For 9 crystals of three elements, the band gaps were calculated with HSE03 using the unnamed code, and the results are collected in the following table. The crystal structures were not relaxed with the method used for the properties but, in a preceding step, with PBEsol. The column for the mean atomic mass requires no calculation, as its values are determined by the chemical formula alone.

| crystal | structure | mean atomic mass (u) | band gap (eV) |
|---|---|---|---|
| TaAlO4 | Cmc2_1 | 45 | 4.6 |
| GeSn3O8 | I-42m | 46 | 2.4 |
| SrSnSe3 | P6_3/mmc | 89 | 0.0 |
| Sr3MgO4 | P4/mmm | 44 | 4.4 |
| Zr3HfO8 | Pm-3m | 48 | 4.8 |
| Ca3BN3 | P4/mmm | 25 | 1.1 |
| Sc5GaN6 | P-62m | 32 | 1.7 |
| LaNbO4 | P-4m2 | 49 | 2.6 |
| Mg3ZnO4 | Cmmm | 25 | 5.0 |

Comparing the band gap with the mean atomic mass across the table reveals no clear trend. Among all entries, the largest band gap is found for Mg3ZnO4 and the smallest band gap for SrSnSe3, with values of 5.0 eV and 0.0 eV respectively.